Net spin moments per atom in crystals of two elements

Below you find the net spin moments per atom of 16 crystals of two elements. None of these values were measured. They were calculated with LDA in GPAW. The crystal structures were relaxed before these calculations. This was done with another method, PBEsol. The average atomic mass is given for reference. It follows from the formula of each crystal.

```
crystal,structure,mean atomic mass (u),net moment per atom (μB)
CoW,CsCl type,121.39,0.00
Nb6Co7,R-3m,74.61,0.00
MnFe2,CdI2 type,55.54,0.00
Ti3Ru5,Im-3m,81.12,0.15
TaFe2,cubic Laves,97.55,0.40
Co3Pb2,R-3m,118.24,0.67
CoCu,P2/m,61.24,0.75
Co5Ru3,P3m1,74.73,0.77
CoAg,Cmmm,83.40,0.83
MnPt3,Cu3Au type,160.04,1.03
CoPt,R-3m,127.01,1.04
CoPt,WC type,127.01,1.09
CoNi,WC type,58.81,1.12
Co3Cu,P-6m2,60.09,1.13
Co4N,Pm-3m,49.95,1.21
Fe3Co,P4/mmm,56.62,2.21
```

The mean atomic mass and the net spin moment per atom do not follow each other in any clear way. Knowing one does not tell you the other in this table. A similar mean atomic mass does not mean a similar net spin moment per atom. MnFe2 has 55.54 u and Fe3Co has 56.62 u. Yet their net spin moment per atom values are 0.00 μB and 2.21 μB.